**Computed volume per atom and density for a set of crystals that contain tantalum**

The following table lists 13 crystals that contain tantalum together with their volume per atom and density, values that were obtained from MACE-MPA-0 calculations carried out in MACE. The column of mean atomic masses stands apart from the rest, as these values follow from the formula rather than from the calculations.

```
crystal       structure  volume per atom (Å³)  density (g/cm³)  mean atomic mass (u)
TaWMo              I4mm                16.529           15.428                153.58
HfTa               R-3m                20.191           14.780                179.72
LiTa2Au            Pmmm                16.436           14.290                141.45
Ta6AsCN4             Pm                12.764           13.320                102.39
Hf3Ta3C4           P3m1                14.138           13.229                112.64
Ta3NbC2            P2/m                13.867           13.168                109.96
TiTaMo2            C2/m                16.407           10.645                105.18
TiTa2NbC4          Cmmm                10.978           10.412                 68.84
TaNb2Co8Mo        P-4m2                12.601           10.259                 77.85
TaMnAlCo          F-43m                13.099           10.199                 80.45
ScTaPb2O6         Fm-3m                13.857            8.823                 73.63
Ta3SnO6        P6_3/mcm                14.457            8.701                 75.76
TaGe        zinc blende                24.203            8.699                126.79
```

Looking across the table, the mean atomic mass is mostly higher where the volume per atom is larger, even if this does not hold for every pair of crystals. An exception can be seen in Ta3SnO6 compared with Ta6AsCN4, since Ta3SnO6 has a larger volume per atom (14.457 Å³ as opposed to 12.764 Å³) but a lower mean atomic mass (75.76 u as opposed to 102.39 u). For the 3 crystals that contain niobium, the volume per atom averages 12.482 Å³, whereas for the remaining crystals it averages 16.208 Å³. Of all the crystals listed, TaGe shows the largest volume per atom (24.203 Å³), while the smallest volume per atom belongs to TiTa2NbC4 (10.978 Å³).